## Calculated density, mean nearest-neighbour distance and minimum direct gap of crystals that contain sulfur

For 13 crystals that contain sulfur, I ran PBE calculations in CP2K and collected the density, mean nearest-neighbour distance and minimum direct gap in the table below. The mean atomic mass is not a calculated result. It follows directly from the chemical formula.

| crystal | density (g/cm³) | mean nearest-neighbour distance (Å) | minimum direct gap (eV) | mean atomic mass (u) |
|---|---|---|---|---|
| CaSO4 (Pmn2_1) | 2.771 | 1.64 | 5.91 | 22.69 |
| Sc2CS (R3m) | 2.780 | 2.22 | 0.83 | 33.50 |
| AlGaCu2S4 (P-3m1) | 3.747 | 2.23 | 1.12 | 44.00 |
| ZnHgSiS4 (I-4) | 4.295 | 2.24 | 2.03 | 60.33 |
| Nb2ZnCdS7 (C2) | 3.601 | 2.31 | 0.80 | 53.46 |
| NbCu3S4 (P-43m) | 4.011 | 2.35 | 2.05 | 51.47 |
| Zn2SeS (Cm) | 4.563 | 2.39 | 1.46 | 60.45 |
| Zn8Te3Se2S3 (Pm) | 4.902 | 2.46 | 0.79 | 72.50 |
| Hf3SnS8 (I-42m) | 6.038 | 2.51 | 1.32 | 75.89 |
| Zr3HfS8 (I-42m) | 4.667 | 2.52 | 1.14 | 59.05 |
| PtSnS (P2_13) | 9.568 | 2.54 | 0.96 | 115.28 |
| BaPbSO (R3m) | 6.402 | 2.78 | 1.85 | 98.15 |
| Rb2LaLuS4 (C2/m) | 4.406 | 2.91 | 2.38 | 76.63 |

There is a tendency for the density to be higher where the mean atomic mass is higher. An exception to this is Rb2LaLuS4 compared with Zn8Te3Se2S3. Its mean atomic mass is higher (76.63 u against 72.50 u), and still its density (4.406 g/cm³) is lower than that of Zn8Te3Se2S3 (4.902 g/cm³). The heavier atoms of Rb2LaLuS4 would raise its density, but its volume per atom is 28.88 Å³ against 24.56 Å³ for Zn8Te3Se2S3. Density is the ratio of the two quantities, and the volume difference outweighs the mass difference. Of all entries, PtSnS has the highest density (9.568 g/cm³), while the density of CaSO4 is lowest (2.771 g/cm³).